## Results for crystals of space group R3m that contain phosphorus: density, elastic constant C44 and elastic constant C11

For 14 crystals of space group R3m that contain phosphorus, the density, elastic constant C44 and elastic constant C11 were calculated with PET-OMat-S using UPET. The results are given in the table below.

| crystal | density (g/cm³) | C44 (GPa) | C11 (GPa) |
|---|---|---|---|
| Al2PN | 2.70 | 55.06 | 183.53 |
| Ga3In4P7 | 4.37 | 31.93 | 116.15 |
| GaInAsP | 4.80 | 30.06 | 108.54 |
| AlB4P4N | 2.95 | 113.76 | 358.04 |
| GaIn2As2P5 | 4.19 | 27.83 | 94.10 |
| Ga2AsP | 4.57 | 38.34 | 128.87 |
| In4As2PN | 5.38 | 24.17 | 92.32 |
| Al5As3P2 | 3.12 | 37.56 | 136.83 |
| Ga7As3P4 | 4.49 | 38.84 | 131.93 |
| Al2Ga2InP5 | 3.51 | 38.87 | 137.87 |
| GaIn4As3P2 | 4.97 | 25.80 | 94.69 |
| AlGa2In2P5 | 3.97 | 34.39 | 123.56 |
| Ni3Sn2PCl | 6.76 | 29.87 | 99.59 |
| Al2In3P4N | 4.05 | 32.48 | 129.00 |

The density tended to be lower where the elastic constant C11 was higher, with some exceptions. The trend was broken by GaInAsP and GaIn2As2P5: although the elastic constant C11 was higher for GaInAsP (108.54 GPa) than for GaIn2As2P5 (94.10 GPa), the density of GaInAsP was higher, at 4.80 g/cm³ against 4.19 g/cm³. Ga7As3P4 and AlGa2In2P5 were also an exception: Ga7As3P4 had the higher elastic constant C11 (131.93 GPa against 123.56 GPa), yet its density was higher than that of AlGa2In2P5 (4.49 g/cm³ against 3.97 g/cm³). Of the crystals in the table, Ni3Sn2PCl had the highest density (6.76 g/cm³) and Al2PN the lowest density (2.70 g/cm³). Grouping the crystals showed that the 6 that contain aluminium had an average density of 3.38 g/cm³, while the remaining ones had an average of 4.94 g/cm³.